The Poisson's ratio, volume per atom and longitudinal speed of sound below were calculated for 15 crystals that contain arsenic with MACE-MPA-0, using MACE.

```
crystal          structure  Poisson's ratio  volume per atom (Å³)  longitudinal speed of sound (km/s)
MnAsPO6               P312             0.28                10.382                               7.275
LaLuTaAsO8              Cm             0.29                12.794                               5.828
TiOsAs                P31m             0.33                15.315                               5.246
Ba3Zn3As2TeO14        P321             0.32                15.701                               4.698
WMoSbAsP2               Pm             0.28                17.056                               5.094
Nb6As5P              P-62m             0.23                17.164                               6.272
SrCo2AsP            P4/mmm             0.32                17.474                               4.807
InBAsP          I2_12_12_1             0.35                19.455                               4.449
TaNb3Sb2As2             Cm             0.28                19.504                               5.434
Al3Ga2As3P2             Cm             0.30                22.332                               5.991
AlGaInSb2As           C222             0.36                23.911                               3.393
Ga6Sb2AsP3              Pm             0.27                24.023                               4.717
Ga2In2AsP3            Cmm2             0.30                24.417                               4.978
Ga2In4AsP5              Cm             0.31                25.165                               4.922
In2SbAs             P4/mmm             0.32                26.142                               3.451
```

The longitudinal speed of sound is mostly lower where the Poisson's ratio is higher. Compare Al3Ga2As3P2 with Ga6Sb2AsP3. With 0.30, Al3Ga2As3P2 has the higher Poisson's ratio (against 0.27), yet its longitudinal speed of sound of 5.991 km/s is higher than the 4.717 km/s of Ga6Sb2AsP3.

Not all of these crystals are necessarily makeable, which these calculations cannot show. Some exist only on paper.